Calculated elastic constant C33, bulk modulus, mean nearest-neighbour distance and formation energy of crystals of space group R-3m

Each row of the table is one of 9 crystals of space group R-3m. The elastic constant C33, bulk modulus, mean nearest-neighbour distance and formation energy are given for each. The calculations used PET-OMat-S and were run in UPET.

```
crystal     C33 (GPa)  bulk modulus (GPa)  mean nearest-neighbour distance (Å)  formation energy (eV/atom)
InCo3PbS2         169                  80                               2.3211                      −0.275
Al4CuRu           163                 105                               2.5218                      −0.262
CoCu5             120                 107                               2.3758                       0.525
Sc4Ga2PtIr        184                 111                               2.8484                      −0.851
CoNiGe4           162                 123                               2.4440                      −0.162
FeNiAs4           159                 127                               2.4825                      −0.083
Sc3InN4           360                 184                               2.2703                      −1.394
ScNbC2            405                 221                               2.2633                      −0.624
Si5GeN8           679                 272                               1.8270                      −0.805
```

Start with the extremes. CoCu5 has the highest formation energy in the table, at 0.525 eV/atom. Sc3InN4 has the lowest, at −1.394 eV/atom. The formation energy and the elastic constant C33 tend to move in opposite directions in this table. A crystal with a higher formation energy will most often have a lower elastic constant C33. A few may break the pattern. Here is a case that breaks the rule. ScNbC2 has a formation energy of −0.624 eV/atom, Sc4Ga2PtIr one of −0.851 eV/atom. So the formation energy is higher for ScNbC2. Its elastic constant C33 is 405 GPa, though, and that is higher than 184 GPa for Sc4Ga2PtIr. Now group the crystals. Take the 3 that contain scandium. Their formation energy averages −0.956 eV/atom. For the rest, the average is −0.177 eV/atom.